## Calculated Fermi velocity and lattice parameter a for crystals of space group P4/mmm that contain selenium

The following table gives the Fermi velocity and lattice parameter a for 12 crystals of space group P4/mmm that contain selenium. These values come from r2SCAN calculations carried out in the unnamed code.

| crystal | mean Fermi velocity (×10⁵ m/s) | a (Å) |
|---|---|---|
| GaAuTeSe | 10.8 | 4.0071 |
| GaAgTeSe | 8.4 | 4.0084 |
| ZnPtTeSe | 11.0 | 3.8619 |
| CuGeTeSe | 6.3 | 3.8473 |
| PtPbTeSe | 9.6 | 4.0793 |
| GaHgTeSe | 8.9 | 4.1269 |
| GaCuTeSe | 7.4 | 3.8426 |
| LiInSe2 | 2.9 | 3.9736 |
| HgPtTeSe | 9.1 | 3.9664 |
| CaCuSe2 | 7.5 | 4.8377 |
| CdPtTeSe | 9.9 | 3.9450 |
| CdSnSe2 | 7.6 | 4.1331 |

In this table, the lattice parameter a and the Fermi velocity vary largely independently of each other.